The mean nearest-neighbour distance, bulk modulus and band gap of 14 crystals that contain mercury were computed with PBE+D3(BJ). SIESTA 5.4.2 was used for all runs, and the table shows the results.

```
crystal,structure,mean nearest-neighbour distance (Å),bulk modulus (GPa),band gap (eV)
HgTe,zinc blende,2.805,48.88,0.0
Hg2TeSe,P3m1,2.729,51.88,0.0
ZnHgTeSe,P3m1,2.575,52.56,0.0
CdHg3Te4,P-43m,2.808,49.21,0.0
MgHg3Te2S2,P3m1,2.629,49.29,0.0
CdHgTeSe,P3m1,2.720,46.16,0.0
CsHgSb,P6_3/mmc,3.208,24.85,0.0
Zn3Hg3Te2Se3S,P31m,2.516,55.70,0.2
HgCdTe2,P-4m2,2.810,50.16,0.2
MgZnHg2Te4,I-4,2.727,40.60,0.6
ZnCdHgS3,P3m1,2.454,62.24,0.7
Mg3HgO4,Cmmm,2.151,145.16,0.8
MgZnCdHgTe4,I-4,2.724,39.46,0.9
ZnIn4HgS8,F-43m,2.507,72.07,1.0
```

The bulk modulus is highest for Mg3HgO4 (145.16 GPa) and lowest for CsHgSb (24.85 GPa). The bulk modulus and the mean nearest-neighbour distance tend to move in opposite directions. A higher bulk modulus usually comes with a smaller mean nearest-neighbour distance. Compare HgCdTe2 with MgZnCdHgTe4. The bulk modulus is 50.16 GPa for HgCdTe2 and 39.46 GPa for MgZnCdHgTe4. The mean nearest-neighbour distance is 2.810 Å for HgCdTe2 and 2.724 Å for MgZnCdHgTe4, so it is larger for the crystal with the higher bulk modulus. Of the crystals in the table, 10 contain tellurium. They average 48.39 GPa in bulk modulus. The remaining crystals average 76.08 GPa.